The following table holds calculated distance to the site's neighbours and change in volume per atom for 11 point defects in crystals that contain oxygen. The calculations used MACE-MPA-0+D3(BJ) and were run in MACE.

| crystal | crystal structure | defect | mean distance to neighbours (Å) | change in volume (%) |
|---|---|---|---|---|
| In2Ge2O7 | C2/m | 25% Si | 1.6487 | -2.4 |
| HgO | Pnma | Cu-doped, cell of 32 atoms | 1.8973 | -3.2 |
| Zn3CdO4 | P3m1 | 8.33% Ga, +0.75% biaxial strain in the (0001) plane | 1.9036 | 0.7 |
| ZrHfTi2O8 | Cmm2 | N-doped, cell of 24 atoms | 2.0320 | 1.5 |
| Ba2ZrHfO6 | P4/mmm | 8.33% N | 2.0794 | 0.4 |
| MgSiO3 | Cmcm | In-doped, cell of 60 atoms | 2.0931 | 3.4 |
| Ba2ZrSnO6 | P4/mmm | In-doped, cell of 40 atoms | 2.1662 | 1.0 |
| GaCuO2 | Pna2_1 | S-doped, cell of 32 atoms | 2.2204 | 2.2 |
| NaLiNb2O6 | R3 | Pb-doped, cell of 40 atoms | 2.5278 | 4.6 |
| NaFeO2 | C2/m | Ba-doped, cell of 32 atoms | 2.5327 | 4.4 |
| PbTiO3 | P4mm | Sn-doped, cell of 40 atoms | 2.6366 | 1.1 |

- The distance to the site's neighbours ranges from 1.6487 Å for In2Ge2O7 with 25% Si to 2.6366 Å for Sn-doped PbTiO3.
- A larger change in volume per atom is, for the most part, accompanied by a larger distance to the site's neighbours.
- The tendency does not hold for In-doped MgSiO3 and Sn-doped PbTiO3. Although In-doped MgSiO3 has a larger change in volume per atom (3.4 %, compared with 1.1 %), its distance to the site's neighbours is smaller: 2.0931 Å against 2.6366 Å.